Maximum atomic spin moment and maximum gap near the Fermi level of point defects in crystals that contain oxygen

For 12 point defects in crystals that contain oxygen, the table gives the maximum atomic spin moment and maximum gap near the Fermi level as calculated with optB88-vdW. The calculations were run in SIESTA 5.4.2. The relaxation of the structures was done separately, with r2SCAN, before these calculations.

| crystal | crystal structure | defect | max. spin moment of an atom (μB) | max. gap near the Fermi level (eV) |
|---|---|---|---|---|
| YAlO3 | Imma | Y vacancy, cell of 39 atoms | 0.57 | 4.43 |
| La2Si2O7 | P2_1/m | N-doped, cell of 44 atoms | 0.86 | 3.41 |
| ScHfTaO6 | P4_2nm | Ta vacancy, cell of 35 atoms | 1.07 | 2.58 |
| YNbO4 | P2/c | Mo-doped, cell of 24 atoms | 0.72 | 2.31 |
| LiTaO3 | R3c | Se-doped, cell of 40 atoms | 0.51 | 1.27 |
| Ta2O5 | Cmmm | 25% Mo | 0.68 | 1.21 |
| BaO2 | I4/mmm | Si-doped, cell of 24 atoms | 1.12 | 1.20 |
| Ba2LaRuO6 | R-3 | F-doped, cell of 30 atoms | 1.78 | 1.05 |
| Sr2NiWO6 | I4/m | Zn-doped, cell of 40 atoms | 1.59 | 0.91 |
| Cd2SnO4 | Pbam | Sn vacancy, cell of 27 atoms | 0.74 | 0.42 |
| BiFeO3 | R3c | Bi-on-Fe antisite, cell of 30 atoms | 3.68 | 0.29 |
| TiVO3 | R3c | O vacancy, cell of 39 atoms | 2.19 | 0.29 |

The maximum atomic spin moment and the maximum gap near the Fermi level mostly move in opposite directions here: when the maximum atomic spin moment is larger, the maximum gap near the Fermi level tends to be smaller. This does not hold for N-doped La2Si2O7 and Se-doped LiTaO3. Although N-doped La2Si2O7 has a larger maximum atomic spin moment, 0.86 μB against 0.51 μB, its maximum gap near the Fermi level of 3.41 eV is larger than the 1.27 eV of Se-doped LiTaO3.